We collect here the effective hole mass, effective electron mass and volume per atom of 19 crystals of four elements. Each value was computed with PBEsol using Quantum ESPRESSO.

```
crystal            hole mass (mₑ)  electron mass (mₑ)  volume per atom (Å³)
ZnCd4HgTe6 (Pm)              0.10                0.04                 33.28
ZnCd2Te2Se (Imm2)            0.13                0.06                 30.06
SrHf2PbS6 (Amm2)             0.41                0.40                 23.08
Zn3HgPbS5 (R3m)              0.61                0.60                 22.72
Al2CuAgSe4 (I-4)             0.34                0.11                 22.62
KLiH2Se2 (P-4m2)             0.91                0.37                 21.65
BaLiGaP2 (I-4m2)             0.25                0.29                 20.53
Cu3TeS3Cl (R3m)              0.79                0.56                 19.32
CsRbBr2O6 (R3m)              1.83                0.82                 18.80
BaTaSbO6 (P312)              1.97                0.56                 15.74
LaScHf2O7 (C2)               1.59                0.51                 15.52
B8Sb4AsP3 (I-4m2)            0.25                0.31                 14.75
Cs2LiAlH6 (Fm-3m)            0.74                0.45                 14.26
Sr2ZrHfO6 (I4/m)             2.30                0.68                 13.60
MgIn2GeN4 (I-4)              0.33                0.11                 13.51
TiSiN2O (Cm)                 1.52                1.67                 13.00
YScIn2N4 (Cm)                0.56                0.16                 12.63
GaBPN (P3m1)                 0.39                0.24                 11.71
ZrSi3Ge2N8 (R-3m)            0.50                0.28                  9.75
```

Across the table, the effective electron mass is largest for TiSiN2O and smallest for ZnCd4HgTe6. The two values are 1.67 mₑ and 0.04 mₑ. Crystals with a larger effective hole mass tend to have a larger effective electron mass. A counterexample is found in YScIn2N4 and B8Sb4AsP3. With 0.56 mₑ against 0.25 mₑ, YScIn2N4 has the larger effective hole mass. With 0.16 mₑ against 0.31 mₑ, its effective electron mass is still smaller than that of B8Sb4AsP3. A further exception is KLiH2Se2, which has a larger effective hole mass than Zn3HgPbS5 (0.91 mₑ against 0.61 mₑ). Its effective electron mass, however, is smaller, at 0.37 mₑ against 0.60 mₑ.